Calculated minimum direct gaps of crystals that contain nitrogen

Calculations with PBE in Elk yield the minimum direct gaps of 8 crystals that contain nitrogen, which the table collects. The geometries come from an earlier relaxation with PBEsol. Unlike the other columns, the mean atomic mass is taken from the formula, not from the calculations.

| crystal | mean atomic mass (u) | minimum direct gap (eV) |
|---|---|---|
| ScN (zinc blende) | 29 | 2.429 |
| Ca2NCl (R-3m) | 32 | 2.318 |
| ScInN2 (P-4m2) | 47 | 2.003 |
| Y2GaInN4 (P2/m) | 52 | 1.802 |
| Li3N (P6_3/mmc) | 9 | 2.203 |
| ScAlN2 (P3m1) | 25 | 3.334 |
| SnNF (half-Heusler) | 51 | 0.381 |
| TaNb3N4 (Pmm2) | 64 | 0.662 |

Of the crystals in the table, ScAlN2 has the largest minimum direct gap, 3.334 eV, and SnNF the smallest minimum direct gap, 0.381 eV. The mean atomic mass and the minimum direct gap mostly move in opposite directions: crystals with a higher mean atomic mass usually show a smaller minimum direct gap. The tendency does not hold for ScN and Li3N. Although ScN has a higher mean atomic mass (29 u, compared with 9 u), its minimum direct gap is larger: 2.429 eV against 2.203 eV. A mean minimum direct gap of 2.589 eV is found for the 3 crystals that contain scandium, compared with 1.473 eV for the rest.